## Table of bulk modulus and elastic constant C13 for crystals that contain iridium

Calculations with SevenNet-0 in SevenNet were carried out for 11 crystals that contain iridium, and the resulting bulk modulus and elastic constant C13 are tabulated below.

```
crystal           bulk modulus (GPa)  C13 (GPa)
Ir3Ru7 (P-6m2)                   298      262.7
PtIrO4 (P-42_1m)                 236      220.6
Al2RhIr (P4/mmm)                 218      200.0
CuIrO3 (R-3c)                    220      190.4
Ti4CrFe2Ir (R3m)                 209      187.3
CuIr (WC type)                   262      177.2
ZrVIrSi2 (I-4m2)                 176      151.3
Co3IrSi3Ge (R3)                  183      140.7
ScIrSi3 (I4mm)                   130      138.9
NiCu3PtIr (P3m1)                 182      118.5
Cu3Ir (R-3m)                     169      105.9
```

Where the elastic constant C13 is higher, the bulk modulus is usually higher too. This does not hold for Al2RhIr and CuIr. The elastic constant C13 of Al2RhIr is higher, 200.0 GPa against 177.2 GPa, while its bulk modulus is lower, 218 GPa against 262 GPa.

The calculations do not indicate whether each crystal can be made, and some of those listed exist only on paper.